Here are 10 crystals that contain germanium with their effective electron mass and effective hole mass. The values come from GLLB-SC calculations run in GPAW 26.7.0. The crystal structures were relaxed beforehand with a different method, rev-vdW-DF2.

```
crystal     structure  electron mass (mₑ)  hole mass (mₑ)
GeF2             Pnma               0.999           3.120
Ge2BiSb3S8         Cm               0.363           0.789
Ge2SeS             Pm               0.273           0.488
Ge2SeS             Cc               0.268           0.455
GeSnSeS        Pmc2_1               0.331           0.270
Ge8Te3SeS4         Cm               0.348           0.243
Ge4SeS3           R3m               0.318           0.173
Ge2Sb2Te5       P-3m1               0.111           0.055
GeSnSb4Te8       C2/m               0.123           0.050
Ge2SbAsTe5       P3m1               0.091           0.047
```

At the top end for effective electron mass is GeF2 with 0.999 mₑ. At the bottom is Ge2SbAsTe5 with 0.091 mₑ. Going up in effective hole mass, the effective electron mass mostly goes up as well: a larger effective hole mass tends to come with a larger effective electron mass. One exception is Ge2SeS (Pm) compared with Ge8Te3SeS4: the effective hole mass of Ge2SeS (Pm) is larger (0.488 mₑ against 0.243 mₑ), but its effective electron mass is smaller, at 0.273 mₑ against 0.348 mₑ. For the 4 crystals that contain tellurium, the mean effective electron mass is 0.168 mₑ. For all the others it is 0.425 mₑ.